This table contains 13 crystals of space group P31m. Their volume per atom and effective hole mass were computed in GPAW with PBE+D3(BJ).

```
crystal         volume per atom (Å³)  hole mass (mₑ)
Al2GaIn9Te3Se9                29.098           0.163
AlGa2In9Se12                  27.998           0.158
Al2GaIn9Se12                  27.969           0.186
Ga6In6TeSe9S2                 27.046           0.191
Al4Te2SeS                     26.485           0.335
AlGa9In2Se12                  25.517           0.233
Al3Ga3Sb3As2P                 25.234           0.152
Al2Ga9InSe12                  25.152           0.261
Al3Ga3Sb3AsP2                 24.750           0.164
Ga12TeSe6S5                   23.824           0.283
AlGa9In2Se3S9                 23.259           0.375
Al2Ga9InSe3S9                 22.877           0.404
Hf3SeS5                       22.056           0.575
```

Crystals with a larger effective hole mass tend to have a smaller volume per atom. This tendency is not followed by Al2GaIn9Se12 and Al3Ga3Sb3As2P. Although Al2GaIn9Se12 has the larger effective hole mass (0.186 mₑ, compared with 0.152 mₑ for Al3Ga3Sb3As2P), its volume per atom of 27.969 Å³ is larger than the 25.234 Å³ of Al3Ga3Sb3As2P. A deviation of the same kind is observed for Al4Te2SeS relative to Al3Ga3Sb3AsP2. The effective hole mass of Al4Te2SeS is larger, at 0.335 mₑ against 0.164 mₑ, but a larger volume per atom is obtained for it (26.485 Å³ against 24.750 Å³).